**A table of minimum optical phonon frequency, formation energy and maximum zone-centre phonon frequency without LO shift for crystals of space group Immm**

We begin with a table of 9 crystals of space group Immm. It shows the minimum optical phonon frequency, formation energy and maximum zone-centre phonon frequency without LO shift of each crystal, calculated in MACE 0.3.16 with MACE-MPA-0.

| crystal | min. optical phonon at Γ (cm⁻¹) | formation energy (eV/atom) | max. phonon at Γ, no LO shift (cm⁻¹) |
|---|---|---|---|
| Co4Rh | 103 | 0.04 | 217.42 |
| Sn5SeS4 | -80 | -0.41 | 232.79 |
| CuPb2O3 | -125 | -0.94 | 461.58 |
| Sc2AlN3 | 108 | -1.63 | 601.90 |
| HfTi2CN2 | 156 | -1.52 | 609.03 |
| Nb3RuO8 | 77 | -2.29 | 628.68 |
| Nb2VCN2 | 56 | -0.81 | 647.59 |
| Lu2Al3N5 | -213 | -1.32 | 750.62 |
| Sc2TaNbO8 | -90 | -3.23 | 762.59 |

- Of the crystals in the table, Co4Rh has the highest formation energy, 0.04 eV/atom, and Sc2TaNbO8 has the lowest, -3.23 eV/atom.
- In most cases, a crystal whose maximum zone-centre phonon frequency without LO shift is higher has a formation energy that is lower.
- The trend does not hold for Nb2VCN2 and Sc2AlN3. Although the maximum zone-centre phonon frequency without LO shift of Nb2VCN2 is higher (647.59 cm⁻¹ compared with 601.90 cm⁻¹), its formation energy of -0.81 eV/atom is higher than the -1.63 eV/atom of Sc2AlN3.
- If we separate the 3 crystals that contain oxygen from the rest, we find an average formation energy of -2.15 eV/atom for this group and -0.94 eV/atom for the remaining crystals.
- A similar maximum zone-centre phonon frequency without LO shift does not imply a similar formation energy, as Lu2Al3N5 (750.62 cm⁻¹, -1.32 eV/atom) and Sc2TaNbO8 (762.59 cm⁻¹, -3.23 eV/atom) show.

The table lists phonon frequencies, and by convention an imaginary frequency is written as a negative number. When one appears, we conclude that the structure, in this form, is not stable.